Here we gather the calculated volume per atom, formation energy, band gap and density of states near the Fermi level of 10 crystals that contain oxygen. Every value was obtained with PBEsol using VASP. Whether all of these crystals can be made is not something calculations of this kind can show, and a number of them exist only on paper.

```
crystal    structure  volume per atom (Å³)  formation energy (eV/atom)  band gap (eV)  DOS within 0.2 eV of the Fermi level (states/eV per atom)
YTiAl2O6         R32                   9.7                      −3.094           0.00                                                       0.28
CuAuO4          Amm2                  10.9                       0.050           0.00                                                       0.62
Zr2Hf3NO4        R3m                  11.6                      −2.292           0.00                                                       0.42
GaCuO2           R3m                  11.9                      −1.123           0.00                                                       0.36
YVO3        P6_3/mmc                  12.2                      −2.952           0.00                                                       0.34
Au2GeCO         Amm2                  14.3                       0.386           0.00                                                       0.27
Sr2SnPbO6     P4/mmm                  14.3                      −1.989           0.00                                                       0.02
Na4VO4           I-4                  17.7                      −1.876           0.00                                                       0.21
KSmO2       P6_3/mmc                  19.6                      −2.336           0.00                                                       1.49
Pr3InO         Pm-3m                  22.6                      −1.437           0.00                                                       5.09
```

The volume per atom ranges from 9.7 Å³ for YTiAl2O6 up to 22.6 Å³ for Pr3InO, so these two crystals mark the smallest and the largest volume per atom in the table. No clear trend emerges when the formation energy is set against the volume per atom for the crystals listed here.